# Films that contain scandium: density of states near the Fermi level, mean nearest-neighbour distance and work function

The following table gives density of states near the Fermi level, mean nearest-neighbour distance and work function for each of 10 films that contain scandium, as calculated at the PBEsol level in GPAW.

| crystal | crystal structure | film | DOS within 0.2 eV of the Fermi level (states/eV per atom) | mean nearest-neighbour distance (Å) | work function (eV) |
|---|---|---|---|---|---|
| LiSc2Pt(110) | Heusler | 9.2 Å | 1.0 | 2.7321 | 3.790 |
| ScIn2S3(001) | – | 8 Å, In at the surface | 0.9 | 2.6112 | 4.491 |
| ScGa4Mo2(101) | I4/mmm | 4.1 Å | 0.7 | 2.5760 | 4.545 |
| ScVGe4(110) | F222 | 8.7 Å | 0.7 | 2.5476 | 4.106 |
| ScNbSi4(110) | F222 | 6.4 Å | 0.7 | 2.4718 | 4.077 |
| ScCo2Si2(100) | I4/mmm | 3.7 Å | 0.9 | 2.2930 | 4.520 |
| ScTaC2(11-20) | R-3m | 4.8 Å | 0.5 | 2.1562 | 3.946 |
| ScTaB2(100) | Pmn2_1 | 6.3 Å | 0.4 | 2.0493 | 3.678 |
| ScB2(11-20) | P6/mmm | 4.7 Å | 0.7 | 1.9602 | 4.049 |
| Sc3Hf2B5C5(11-20) | – | 7 Å, Hf at the surface | 0.3 | 1.8993 | 3.998 |

There is a general tendency for the density of states near the Fermi level to be higher in crystals whose mean nearest-neighbour distance is larger. An exception is found in ScGa4Mo2(101) and ScCo2Si2(100). The mean nearest-neighbour distance is 2.5760 Å for ScGa4Mo2(101) and 2.2930 Å for ScCo2Si2(100), so ScGa4Mo2(101) has the larger mean nearest-neighbour distance, while its density of states near the Fermi level, 0.7 states/eV per atom, is lower than that of ScCo2Si2(100), 0.9 states/eV per atom. At the upper end of the mean nearest-neighbour distance column stands LiSc2Pt(110) with 2.7321 Å. At the lower end stands Sc3Hf2B5C5(11-20) with 1.8993 Å.